## Crystals of space group P6_3/mmc: elastic constant C13, elastic constant C12 and mean nearest-neighbour distance

We report here the elastic constant C13, elastic constant C12 and mean nearest-neighbour distance of 7 crystals of space group P6_3/mmc, each calculated with r2SCAN+D3(BJ) in the unnamed plane-wave code.

```
crystal  C13 (GPa)  C12 (GPa)  mean nearest-neighbour distance (Å)
NbS2          9.10       71.6                                2.472
MoS2         10.25       60.9                                2.400
TaSe2         6.76       56.3                                2.591
NbSe2         9.97       52.6                                2.598
MoSe2        11.37       45.6                                2.525
WSe2         10.97       42.2                                2.528
NbTe2        11.37       28.6                                2.797
```

A larger mean nearest-neighbour distance mostly goes together with a lower elastic constant C12. Exceptions do occur. TaSe2 has a larger mean nearest-neighbour distance than MoSe2 (2.591 Å against 2.525 Å), yet its elastic constant C12 is higher (56.3 GPa against 45.6 GPa).